**Mean nearest-neighbour distance, formation energy and density for crystals of two elements**

The mean nearest-neighbour distance, formation energy and density given below for 9 crystals of two elements were obtained from PW91 calculations performed with GPAW 26.7.0. We note that the mean atomic mass follows from the composition and was not computed. With PW91, volumes typically come out slightly larger than in experiment, and densities therefore slightly smaller.

| crystal | structure | mean nearest-neighbour distance (Å) | mean atomic mass (u) | formation energy (eV/atom) | density (g/cm³) |
|---|---|---|---|---|---|
| CaF2 | rutile | 2.274 | 26 | −3.92 | 2.6 |
| CaF2 | P4/mmm | 2.401 | 26 | −3.72 | 3.1 |
| VSi3 | Pm-3n | 2.462 | 34 | 0.10 | 4.1 |
| NbP4 | P4/mmm | 2.310 | 43 | −0.29 | 4.3 |
| BaSe | rock salt | 3.331 | 108 | −2.09 | 4.9 |
| GaN | NiAs type | 2.160 | 42 | 0.12 | 6.9 |
| CaAg3 | Cu3Au type | 3.103 | 91 | −0.16 | 7.1 |
| NiRu | P4/mmm | 2.591 | 80 | 0.15 | 10.7 |
| WMo3 | Fm-3m | 2.742 | 118 | −0.01 | 12.3 |

Crystals with a higher mean atomic mass generally also have a larger mean nearest-neighbour distance, although the trend is not without exceptions. A comparison of GaN and CaF2 (P4/mmm) runs against this tendency. GaN has the higher mean atomic mass of the two (42 u against 26 u), while its mean nearest-neighbour distance (2.160 Å) is smaller than that of CaF2 (P4/mmm) (2.401 Å). Across the table, the mean nearest-neighbour distance is largest for BaSe (3.331 Å) and smallest for GaN (2.160 Å).